For this report I calculated the net spin moments per atom of 16 crystals of two elements, using PW91 in VASP, and the results are gathered in the table below. The crystal structures had already been relaxed with PBEsol before these calculations were done. The column for mean atomic mass follows from the formula alone and did not need any calculation.

```
crystal  structure  net moment per atom (μB)  mean atomic mass (u)
FeP           Pnma                     0.000                 43.41
MnS      NiAs type                     0.000                 43.50
MnTe     NiAs type                     0.000                 91.27
FeCo       WC type                     0.001                 57.39
CrNi3       I4/mmm                     0.279                 57.02
CrNi3        Fm-3m                     0.400                 57.02
NiPd          R-3m                     0.521                 82.56
Ni2Pd         C2/c                     0.548                 74.60
Fe3O4        Fd-3m                     0.570                 33.08
Co5Ir3        Cmm2                     0.741                108.92
CoCu       WC type                     0.757                 61.24
VSe      NiAs type                     0.986                 64.96
CoPd       WC type                     1.093                 82.68
VSe      rock salt                     1.341                 64.96
Mn2O3         Cmcm                     1.414                 31.57
VSe       wurtzite                     1.494                 64.96
```

For these crystals, the net spin moment per atom and the mean atomic mass seem to vary independently of each other. For the 3 crystals that contain vanadium, the average net spin moment per atom comes to 1.274 μB, against 0.486 μB for the remaining crystals.